Calculated density of states near the Fermi level and change in volume per atom of point defects in crystals that contain nickel

This table collects our HSE06 results for the density of states near the Fermi level and change in volume per atom of 12 point defects in crystals that contain nickel. We run all calculations in the unnamed code.

<table>
<tr><th>crystal</th><th>crystal structure</th><th>defect</th><th>DOS within 0.4 eV of the Fermi level (states/eV per atom)</th><th>change in volume (%)</th></tr>
<tr><td>In2Ni3Se2</td><td>R-3m</td><td>Pt-doped, cell of 28 atoms</td><td>0.3</td><td>1.5</td></tr>
<tr><td>HfNi2Si2</td><td>I4/mmm</td><td>Mn-doped, cell of 25 atoms</td><td>0.3</td><td>0.1</td></tr>
<tr><td>Ni2Si3</td><td>P6_3/mmc</td><td>Pt-doped, cell of 30 atoms</td><td>0.2</td><td>2.0</td></tr>
<tr><td>Al3Ni2</td><td>P-3m1</td><td>Cu-doped, cell of 45 atoms</td><td>0.2</td><td>0.5</td></tr>
<tr><td>NiCuPdSn</td><td>Pmmm</td><td>25% Ag</td><td>0.3</td><td>1.5</td></tr>
<tr><td>Al6Ni3PtRu2</td><td>P4/mmm</td><td>Fe-doped, cell of 48 atoms</td><td>0.2</td><td>−0.6</td></tr>
<tr><td>TiAl2NiCu4</td><td>Pmmm</td><td>12.5% Ge, +1% biaxial strain in the (010) plane</td><td>0.4</td><td>0.4</td></tr>
<tr><td>V3Ni</td><td>Pm-3n</td><td>Nb-doped, cell of 32 atoms</td><td>0.8</td><td>1.4</td></tr>
<tr><td>Ni2Ge</td><td>P6_3/mmc</td><td>Pd-doped, cell of 36 atoms</td><td>0.4</td><td>1.5</td></tr>
<tr><td>Nb2Ni</td><td>I4/mcm</td><td>Mo-doped, cell of 24 atoms</td><td>0.8</td><td>−0.7</td></tr>
<tr><td>NiSi</td><td>P2_13</td><td>C-doped, cell of 32 atoms</td><td>0.2</td><td>−1.4</td></tr>
<tr><td>NiSi2</td><td>fluorite</td><td>Zr-doped, cell of 24 atoms</td><td>0.3</td><td>6.0</td></tr>
</table>

The change in volume per atom ranges from −1.4 % for C-doped NiSi to 6.0 % for Zr-doped NiSi2. No clear tendency connects change in volume per atom and density of states near the Fermi level in the table.